## Results for crystals of space group C2: mean nearest-neighbour distance and shear modulus

For 11 crystals of space group C2, the mean nearest-neighbour distance and shear modulus were calculated with SevenNet-l3i5 in SevenNet. The results are given in the following table.

| crystal | mean nearest-neighbour distance (Å) | shear modulus (GPa) |
|---|---|---|
| YSc4InN6 | 2.27 | 108.7 |
| Hf3Si2Ge2SnO16 | 1.80 | 75.1 |
| HfTiSi3Ge | 2.63 | 68.9 |
| Li4ZrTiO6 | 2.03 | 59.2 |
| Zr3Ge3N8 | 1.91 | 57.1 |
| Sc2TaNbO8 | 1.95 | 51.1 |
| TiGe4SnO12 | 1.78 | 43.7 |
| TiC2O6 | 1.43 | 37.2 |
| Zn2Ge2As3P | 2.42 | 24.3 |
| In4SeS5 | 2.60 | 17.2 |
| Mg2Se3C2O3 | 1.61 | 8.3 |

No clear relation between mean nearest-neighbour distance and shear modulus is apparent in this table.